### Table of density and volume per atom for crystals of two elements

The table lists 17 crystals of two elements together with their density and volume per atom, as calculated with PBE in VASP. Unlike the other columns, the mean atomic mass comes straight from the formula rather than from the calculations.

```
crystal,structure,mean atomic mass (u),density (g/cm³),volume per atom (Å³)
ReBi,zinc blende,197.6,10.9,30.16
AuW,CsCl type,190.4,18.7,16.89
HfRu,CsCl type,139.8,13.6,17.07
Ag3Au,Cu3Au type,130.1,12.1,17.80
MoSb5,P-6m2,117.5,7.7,25.36
TaSi,CsCl type,104.5,11.1,15.68
GaSb2,P4/nmm,104.4,6.5,26.70
Sn2As,Cmcm,104.1,6.5,26.59
KI2,P6/mmm,97.6,3.5,45.99
Be3Te4,P-6m2,76.8,3.3,39.05
Ta2Al5,Cmmm,71.0,6.8,17.35
HfO2,P1,70.2,10.4,11.22
SnS4,Im-3m,49.4,3.5,23.21
Al4Ga3,R-3m,45.3,4.3,17.46
GaB,Fd-3m,40.3,5.2,12.79
OsC6,Fm-3m,37.5,6.6,9.40
CaH,P6_3/mmc,20.5,1.9,17.69
```

As a rough rule here, the higher the density, the higher the mean atomic mass. OsC6 and Be3Te4 go against this. The density of OsC6 is higher (6.6 g/cm³ versus 3.3 g/cm³), but its mean atomic mass, 37.5 u, is lower than the 76.8 u of Be3Te4.

Be3Te4 has the heavier atoms, yet it is the less dense of the two. The reason is that its atoms take up more room, with a volume per atom of 39.05 Å³ against 9.40 Å³ for OsC6. Compare ReBi and TaSi. Their density values, 10.9 g/cm³ and 11.1 g/cm³, are nearly equal, whereas their mean atomic mass values, 197.6 u and 104.5 u, are clearly apart.